PBE calculations in VASP supplied the volume per atom, net spin moment per atom and formation energy of the 13 crystals that contain indium in the following table. Only the mean atomic mass is not a computed value. It is given by the formula of each crystal.

| crystal | structure | volume per atom (Å³) | mean atomic mass (u) | net moment per atom (μB) | formation energy (eV/atom) |
|---|---|---|---|---|---|
| CaIn4Fe | Cmcm | 23.87 | 92.53 | 0.0 | -0.108 |
| InNi3Hg | P6_3/mmc | 15.43 | 98.30 | 0.0 | 0.046 |
| Al3In2Ni10 | Pnnm | 12.54 | 59.83 | 0.0 | -0.258 |
| LaIn4Ni | Cmcm | 23.48 | 109.48 | 0.0 | -0.403 |
| Mn2In8CuAg | P422 | 21.47 | 99.99 | 0.0 | 0.048 |
| Y6Ga15In2Co5 | C2/m | 17.95 | 75.13 | 0.0 | -0.453 |
| ZrMn9In2 | P4/mbm | 14.26 | 67.94 | 0.2 | 0.087 |
| Y11In9Fe4 | Cmmm | 24.11 | 93.11 | 0.2 | -0.359 |
| LaIn6Fe3 | Pmmn | 21.34 | 99.54 | 0.2 | -0.050 |
| CrInO3 | R3c | 11.32 | 42.96 | 0.6 | -1.721 |
| In2Fe21B6 | Fm-3m | 10.73 | 50.59 | 1.5 | -0.145 |
| Sr2SmIn | Heusler | 38.16 | 110.11 | 1.7 | -0.086 |
| Eu3InO | Pm-3m | 25.50 | 117.34 | 4.2 | -1.391 |

Sorting the table by mean atomic mass shows the volume per atom increasing for the most part. An exception is Mn2In8CuAg: its mean atomic mass is higher than that of Y11In9Fe4 (99.99 u against 93.11 u), yet its volume per atom is smaller (21.47 Å³ against 24.11 Å³). The volume per atom ranges from 10.73 Å³ for In2Fe21B6 to 38.16 Å³ for Sr2SmIn.